Crystals of three elements and their band gaps

Here are 17 crystals of three elements. The columns show band gaps. These are calculated values. The method is HSE06@PBE, and the program is GPAW 26.7.0. Before these calculations, the structures were relaxed. The method for that step was r2SCAN. The mean atomic mass is known from the formula alone. The calculations do not produce it.

\begin{tabular}{lrr}
\hline
crystal & mean atomic mass (u) & band gap (eV) \\
\hline
Cd4HgTe5 (I-4) & 128.82 & 1.029 \\
Ge2PbTe3 (Immm) & 122.54 & 0.819 \\
CdHgS2 (Pca2\_1) & 94.28 & 1.207 \\
Lu2CdS4 (spinel) & 84.37 & 2.165 \\
CaInBr3 (Pnma) & 78.92 & 3.196 \\
Ag3PbP7 (P2\_1/m) & 67.97 & 1.230 \\
HfWO5 (Pmm2) & 63.19 & 1.331 \\
Al3InAs4 (P-43m) & 61.93 & 2.074 \\
Ba2ZrO4 (I4/mmm) & 61.41 & 4.991 \\
Ga3InP4 (I-42m) & 55.99 & 2.147 \\
ZrHfO4 (P2\_1/c) & 55.62 & 5.646 \\
TaNbO5 (Pm) & 50.55 & 3.639 \\
ZnRh2O4 (spinel) & 47.89 & 2.650 \\
BeWO4 (F-43m) & 42.81 & 6.472 \\
GeSnO4 (P321) & 42.56 & 4.004 \\
GaAlP2 (P-4m2) & 39.66 & 2.268 \\
Y2MgO4 (I4/mmm) & 38.02 & 4.815 \\
\hline
\end{tabular}

BeWO4 has the largest band gap in the table, at 6.472 eV. Ge2PbTe3 has the smallest, at 0.819 eV. The band gap tends to go against the mean atomic mass. Crystals whose mean atomic mass is higher mostly have a band gap that is smaller. Ba2ZrO4 and GaAlP2 break this trend. Ba2ZrO4 has the higher mean atomic mass of the two, 61.41 u against 39.66 u. Yet its band gap is larger: 4.991 eV against 2.268 eV. Consider the crystals that contain oxygen. There are 8 of them. On average their band gap is 4.194 eV, against 1.793 eV for the others. Compare Al3InAs4 with Ba2ZrO4. The mean atomic mass is almost equal, 61.93 u against 61.41 u. The band gap is not: 2.074 eV against 4.991 eV.